Exercise on sheets that contain selenium: effective electron mass and effective hole mass

We start from 8 sheets that contain selenium. For each of them the table gives the effective electron mass and effective hole mass, calculated at the GLLB-SC level with GPAW 26.7.0. Keep in mind that the geometries come from a PBE+D3(BJ) relaxation carried out beforehand.

| crystal | form | electron mass (mₑ) | hole mass (mₑ) |
|---|---|---|---|
| GaSe | 2 layers | 0.2 | 2.1 |
| In2SeS | 4 layers | 0.2 | 2.2 |
| GaInTeSe | single layer | 0.2 | 0.2 |
| WSeS | single layer | 0.4 | 0.5 |
| HfSe2 | single layer | 0.4 | 0.2 |
| WMoSeS3 | single layer | 0.5 | 0.5 |
| WMoSe2S2 | single layer | 0.5 | 0.5 |
| MoSe2 | single layer | 0.5 | 0.7 |

Sorting the crystals by effective electron mass does not bring any order into the effective hole mass.